For 13 crystals with the rock-salt structure the calculated transverse speed of sound, maximum zone-centre phonon frequency without LO shift, shear modulus and effective electron mass are given below. The calculations used r2SCAN and were run in GPAW.

| crystal | transverse speed of sound (km/s) | max. phonon at Γ, no LO shift (cm⁻¹) | shear modulus (GPa) | electron mass (mₑ) |
|---|---|---|---|---|
| PbSe | 1.92 | 28.7 | 29.70 | 0.15 |
| CsBr | 1.22 | 73.7 | 5.34 | 0.39 |
| SrTe | 2.18 | 117.9 | 22.37 | 0.36 |
| BaO | 2.57 | 114.4 | 38.95 | 0.48 |
| SrS | 3.13 | 186.7 | 35.08 | 0.42 |
| BaS | 2.50 | 148.0 | 26.38 | 0.43 |
| KF | 2.64 | 195.9 | 17.92 | 0.55 |
| CsF | 1.51 | 123.9 | 10.50 | 0.42 |
| BaSe | 2.19 | 107.7 | 23.28 | 0.41 |
| BaTe | 1.91 | 93.6 | 18.07 | 0.37 |
| SrSe | 2.59 | 137.3 | 29.88 | 0.39 |
| CaSe | 3.09 | 180.9 | 35.92 | 0.40 |
| NaBr | 2.05 | 141.2 | 13.66 | 0.33 |

Crystals with a higher transverse speed of sound tend to have a higher maximum zone-centre phonon frequency without LO shift as well, though not in every case. BaO and NaBr go against this tendency. BaO has the higher transverse speed of sound (2.57 km/s against 2.05 km/s), yet its maximum zone-centre phonon frequency without LO shift is lower (114.4 cm⁻¹ against 141.2 cm⁻¹). When one element is replaced by the next one down its group, the maximum zone-centre phonon frequency without LO shift goes down every time: CaSe 180.9 cm⁻¹, SrSe 137.3 cm⁻¹, BaSe 107.7 cm⁻¹. Of all entries, KF shows the highest maximum zone-centre phonon frequency without LO shift (195.9 cm⁻¹) and PbSe the lowest (28.7 cm⁻¹).